Calculations with PW91 in SIESTA 5.4.2 yielded the density of states near the Fermi level and work function of 10 films that contain molybdenum, which are listed below. All structures used here were relaxed beforehand with PBEsol.

| crystal | crystal structure | film | DOS within 0.2 eV of the Fermi level (states/eV per atom) | work function (eV) |
|---|---|---|---|---|
| HfMoN2(11-20) | P-6m2 | 3.6 Å | 0.598 | 2.892 |
| Co2MoB4(001) | Immm | 18.5 Å | 0.347 | 4.796 |
| MoB(001) | Cmcm | 9.2 Å | 0.640 | 4.160 |
| NbMoN2(11-20) | P-6m2 | 4.4 Å | 0.693 | 3.749 |
| WMo(100) | Cmmm | 9.4 Å | 0.959 | 3.456 |
| WMoO4(100) | Cmmm | 7.0 Å | 0.477 | 5.551 |
| MoGe2(001) | Pnma | 4.3 Å | 0.783 | 3.823 |
| FeMo2(11-20) | CdI2 type | 6.5 Å | 0.968 | 4.373 |
| WMoSi3Ge(110) | P4mm | 4.6 Å | 0.743 | 4.388 |
| W3Mo2(001) | C2/m | 14.9 Å | 0.682 | 3.448 |

Of all entries, WMoO4(100) shows the largest work function, 5.551 eV, and HfMoN2(11-20) the smallest, 2.892 eV. Within this set, the work function does not vary in any consistent way with the density of states near the Fermi level.